The table below lists the lattice parameter a and density of 13 crystals with the rock-salt structure, calculated with PBE in VASP 6.6.1.

| crystal | a (Å) | density (g/cm³) |
|---|---|---|
| SrTe | 6.73 | 4.7 |
| BeTe | 5.37 | 5.8 |
| CaHf | 6.32 | 5.7 |
| BeI | 5.58 | 5.2 |
| TmS | 5.58 | 7.7 |
| AgBi | 5.96 | 9.9 |
| BaCr | 6.94 | 3.8 |
| IrBi | 5.63 | 14.9 |
| LaB | 5.66 | 5.5 |
| RbCu | 7.17 | 2.7 |
| AgAu | 5.50 | 12.2 |
| KLi | 7.36 | 0.8 |
| ScAl | 5.66 | 2.6 |

Of the crystals listed, KLi has the largest lattice parameter a, at 7.36 Å, while BeTe has the smallest, at 5.37 Å. The lattice parameter a and the density broadly move in opposite directions. Crystals with a larger lattice parameter a mostly have a lower density. This does not hold for AgBi and BeI. Although the lattice parameter a of AgBi is larger (5.96 Å compared with 5.58 Å), its density is higher (9.9 g/cm³ compared with 5.2 g/cm³). Likewise, IrBi has a larger lattice parameter a than BeTe (5.63 Å compared with 5.37 Å), while the density of IrBi, 14.9 g/cm³, is higher than the 5.8 g/cm³ found for BeTe. IrBi and LaB are practically equal in lattice parameter a (5.63 Å, 5.66 Å) yet differ clearly in density (14.9 g/cm³, 5.5 g/cm³).